We calculated the work function and density of states near the Fermi level of 13 films that contain lithium with LDA. The runs were done in GPAW. The table below collects the results. The geometries come from an earlier relaxation with PBEsol.

| crystal | crystal structure | film | work function (eV) | DOS within 0.2 eV of the Fermi level (states/eV per atom) |
|---|---|---|---|---|
| Li3Al2Ga2In(110) | – | 9 Å, In at the surface | 4.079 | 0.22 |
| Li9Al4(001) | P-1 | 15.4 Å | 3.024 | 0.27 |
| Li4MgAg2Pb(110) | – | 9 Å, Mg at the surface | 3.804 | 0.35 |
| Li2TlCd(110) | F-43m | 4.8 Å | 3.835 | 0.38 |
| Li2Ga(010) | Cmcm | 14.0 Å | 3.680 | 0.38 |
| Li2AgPb(110) | F-43m | 9.4 Å | 4.230 | 0.39 |
| NaLi4Ag2Pb(110) | – | 9 Å, Na at the surface | 2.901 | 0.39 |
| LiMg2Pt(110) | Heusler | 11.3 Å | 4.009 | 0.40 |
| Li2GaPd(110) | F-43m | 8.5 Å | 4.077 | 0.41 |
| Li4Mg(100) | C2/m | 6.8 Å | 2.825 | 0.53 |
| LiCoAs(001) | P4/nmm | 18.2 Å | 2.968 | 0.76 |
| LiFe6Ge4(0001) | R-3m | 12.8 Å | 4.965 | 0.78 |
| LiZr(100) | P4/nmm | 6.0 Å | 3.268 | 1.17 |

At 1.17 states/eV per atom, LiZr(100) shows the highest density of states near the Fermi level of the set. Li3Al2Ga2In(110) shows the lowest, with 0.22 states/eV per atom. No systematic dependence of the work function on the density of states near the Fermi level appears in these data.